This table collects calculated change in volume per atom and distance to the site's neighbours for 16 point defects in crystals that contain gallium, obtained with PBE+D3(BJ) in GPAW 26.7.0.

```
crystal      crystal structure                                                                defect  change in volume (%)  mean distance to neighbours (Å)
GaInSe2                  P-6m2                                                                25% Pb                 -0.99                           2.9515
Ga4Te2SeS                 P3m1                                                                25% Sn                 -0.24                           2.9031
GaInSeS                   P3m1                                            Cl-doped, cell of 32 atoms                  0.54                           2.7229
Ga3InTe4                  P3m1                      6.25% Cl, +2% biaxial strain in the (0001) plane                 -0.44                           2.6663
Al2Ga5InSe8               P3m1                                                              12.5% Cl                 -1.93                           2.6510
Ga2In2Se3S                P3m1                                            Hg-doped, cell of 32 atoms                  0.18                           2.6321
Ga3InSe3S                 P3m1                                                              8.33% Hg                  0.34                           2.6239
Ga3InS4                   P3m1                                            Sn-doped, cell of 32 atoms                  1.78                           2.6012
Ga2SeS                  P6_3mc                    12.5% Cl, −1.5% biaxial strain in the (0001) plane                  0.38                           2.5869
Ga8As7P                     Pm                                                              12.5% Ge                  1.16                           2.4990
GaIn3Se2S2                P3m1                                                              8.33% Ge                 -0.25                           2.4775
GaSe                    P6_3mc                                            Zn-doped, cell of 48 atoms                 -0.80                           2.4437
Ga8Se7S                   P3m1                                                              14.3% As                 -1.08                           2.4360
GaInS2                   P-3m1                                                                25% As                  2.52                           2.4290
GaInTeSe                 P-6m2  Si-doped, −0.5% biaxial strain in the (0001) plane, cell of 32 atoms                 -0.31                           2.4143
GaAlP2                     R3m   C-doped, +4.5% biaxial strain in the (0001) plane, cell of 28 atoms                 -2.11                           2.0752
```

In this set, the distance to the site's neighbours does not follow the change in volume per atom in any clear way.